Worked example on crystals that contain germanium: elastic constant C33, elastic constant C44, mean nearest-neighbour distance and formation energy

For this exercise, the elastic constant C33, elastic constant C44, mean nearest-neighbour distance and formation energy of 14 crystals that contain germanium were calculated with MACE-MPA-0, using MACE, and collected in the table below.

```
crystal      structure  C33 (GPa)  C44 (GPa)  mean nearest-neighbour distance (Å)  formation energy (eV/atom)
Nb3Co3SiGe2        P-6        302      132.1                               2.4607                      -0.482
VSiGe             P4mm        305      116.0                               2.5820                      -0.256
Si3Ge3N8            R3        428      105.2                               1.7785                      -0.514
Ti3NiPt2Ge3      I-4m2        203       68.2                               2.5299                      -0.766
NbCo6Ge6        P6/mmm        369       60.8                               2.4382                      -0.224
ThGeO4        I4_1/amd        332       50.1                               1.8760                      -2.964
TiNb2GeC4         P3m1        143       44.2                               2.0146                       0.070
Pt4SiGe3            R3        168       40.7                               2.5077                      -0.372
BaSrZn2Ge2       P-6m2         64       23.1                               2.8557                      -0.506
Ge4Te3S            R3m         33       20.4                               2.6793                      -0.137
GeSnSeS         P4/mmm        146       13.2                               2.8500                      -0.265
Ge3Pb            P-6m2         80       11.2                               2.5404                       0.159
GeSn9              R3m         55        9.7                               2.7939                       0.020
Ca2MgGe2Pb       P-4m2         75        1.6                               2.9650                      -0.251
```

Crystals with a higher elastic constant C44 mostly had a higher elastic constant C33 as well, though the tendency was not strict. Comparing Nb3Co3SiGe2 with NbCo6Ge6 gave a counterexample. The elastic constant C44 of Nb3Co3SiGe2, 132.1 GPa, was higher than that of NbCo6Ge6, 60.8 GPa, whereas its elastic constant C33, 302 GPa, was lower than the 369 GPa found for NbCo6Ge6. The 4 crystals that contain silicon had a mean elastic constant C44 of 98.5 GPa, against 30.2 GPa for the rest. Of all entries, Nb3Co3SiGe2 had the highest elastic constant C44 (132.1 GPa) and Ca2MgGe2Pb the lowest elastic constant C44 (1.6 GPa).